Longitudinal speed of sound, transverse speed of sound and density of crystals of space group R-3m that contain tin

We calculated the longitudinal speed of sound, transverse speed of sound and density of 9 crystals of space group R-3m that contain tin. The method was PET-OMAD-S, and the runs were done in UPET 0.3.1.

| crystal | longitudinal speed of sound (km/s) | transverse speed of sound (km/s) | density (g/cm³) |
|---|---|---|---|
| Si2Ge3SnN8 | 8.847 | 5.4 | 6.04 |
| Mg3ZnSn2O8 | 7.026 | 3.9 | 5.26 |
| SiSn3S8 | 4.532 | 2.7 | 4.10 |
| Sn2SeS3 | 3.931 | 2.3 | 4.83 |
| Sn4TeS3 | 3.836 | 2.0 | 5.73 |
| Sn2TeS | 3.724 | 2.0 | 6.07 |
| CdSn3Se4 | 3.587 | 1.8 | 6.43 |
| SnPbTe2 | 3.038 | 1.7 | 7.49 |
| In3Au2Sn | 2.893 | 1.1 | 10.04 |

In3Au2Sn has the highest density here, 10.04 g/cm³. SiSn3S8 has the lowest, 4.10 g/cm³. The longitudinal speed of sound and the density tend to go opposite ways. A higher longitudinal speed of sound usually comes with a lower density. There can be exceptions. Not every pair follows this. For Si2Ge3SnN8, the longitudinal speed of sound is 8.847 km/s, above the 3.931 km/s of Sn2SeS3. But the density of Si2Ge3SnN8 is 6.04 g/cm³, which is higher than the 4.83 g/cm³ of Sn2SeS3. Look at the 4 crystals that contain sulfur. On average their density is 5.18 g/cm³. For the rest it is 7.05 g/cm³.